### Calculated minimum direct gap, mean nearest-neighbour distance and density of crystals that contain germanium

Calculated values of minimum direct gap, mean nearest-neighbour distance and density are tabulated for 12 crystals that contain germanium. The method is vdW-DF-C09 and the program SIESTA 5.4.2. The mean atomic mass column is obtained from the formula, not from the calculations.

```
crystal        structure  minimum direct gap (eV)  mean nearest-neighbour distance (Å)  mean atomic mass (u)  density (g/cm³)
Sc2GeSb2Te7        P-3m1                    0.457                                 2.96                108.27             5.91
Li2ZnGeTe2Se2         P1                    1.314                                 2.51                 70.63             4.40
CdGeP2             I-42d                    0.692                                 2.41                 61.75             4.51
SiGePb2O8           C2/m                    0.734                                 1.90                 53.59             7.73
CdGeN2             I-42d                    0.704                                 1.98                 53.26             6.67
ScGe2SbS5           P3m1                    0.782                                 2.63                 52.48             4.13
ZnGeO2              P3m1                    1.129                                 2.03                 42.50             5.03
ZnGe2SnO7             C2                    1.857                                 1.83                 40.12             5.35
Zr2GeO6             C222                    4.590                                 1.84                 39.01             2.94
MgGe2SnO7             C2                    2.202                                 1.84                 36.39             4.83
SiGe5N8               Pm                    2.249                                 1.82                 35.95             4.85
SiGeO4              Cmmm                    2.481                                 1.82                 27.45             5.18
```

The mean nearest-neighbour distance and the mean atomic mass tend to rise together. The tendency does not hold for ScGe2SbS5 and CdGeP2. Although ScGe2SbS5 has the larger mean nearest-neighbour distance of the two (2.63 Å, 2.41 Å), its mean atomic mass of 52.48 u is lower than the 61.75 u of CdGeP2.